This table holds calculated Poisson's ratio, Young's modulus and Debye temperature for 19 crystals that contain silicon. The method was MACE-MPA-0, run in MACE.

```
crystal,structure,Poisson's ratio,Young's modulus (GPa),elastic Debye temperature (K)
Pt3RuSi3Ge,R3,0.43,68.90,195.67
Cs2SiAsP,Ima2,0.38,17.06,130.82
Pt6SiGe3,C2/m,0.36,147.17,255.10
Pt2SiGe,P2_1/m,0.35,152.10,279.06
Co5NiSi3,Amm2,0.35,190.80,468.55
ZrNbSiN,R3m,0.33,123.21,367.25
Si3GeSn2,Cm,0.33,67.82,275.98
Co6Ni2Si3Ge,Pm,0.32,236.08,504.03
PtIrSi2,Pmn2_1,0.32,234.19,363.21
NiPtRu2Si3Ge,Pm,0.30,204.78,406.93
Ba2SiGeO6,P2_1,0.28,67.04,308.47
HfW3Si5,Cm,0.28,299.64,444.02
Zn4SiGe3N8,P1,0.27,246.66,612.68
ZrTi2NbSi8,Pmm2,0.24,241.67,613.58
W3Si5Ge,Fmm2,0.23,464.25,590.33
Ta3WSi4Ge4,Cm,0.23,283.36,445.38
TaW3Si4Ge4,Cm,0.22,351.96,492.95
YbScSi2,Amm2,0.22,121.41,359.21
HfSi2,Cmcm,0.21,269.82,485.08
```

Crystals with a higher Young's modulus mostly have a higher Debye temperature as well. HfW3Si5 and Co6Ni2Si3Ge break the tendency. With 299.64 GPa, the Young's modulus of HfW3Si5 is higher than the 236.08 GPa of Co6Ni2Si3Ge. Its Debye temperature, 444.02 K, is lower than the 504.03 K of Co6Ni2Si3Ge. The tendency fails for TaW3Si4Ge4 and ZrTi2NbSi8 too. With 351.96 GPa against 241.67 GPa, TaW3Si4Ge4 has the higher Young's modulus. Its Debye temperature, 492.95 K, is lower than the 613.58 K found for ZrTi2NbSi8. In Young's modulus, W3Si5Ge leads the table with 464.25 GPa. Cs2SiAsP comes last with 17.06 GPa. 4 crystals in the table contain tungsten. Their mean Young's modulus is 349.80 GPa. The others average 159.25 GPa.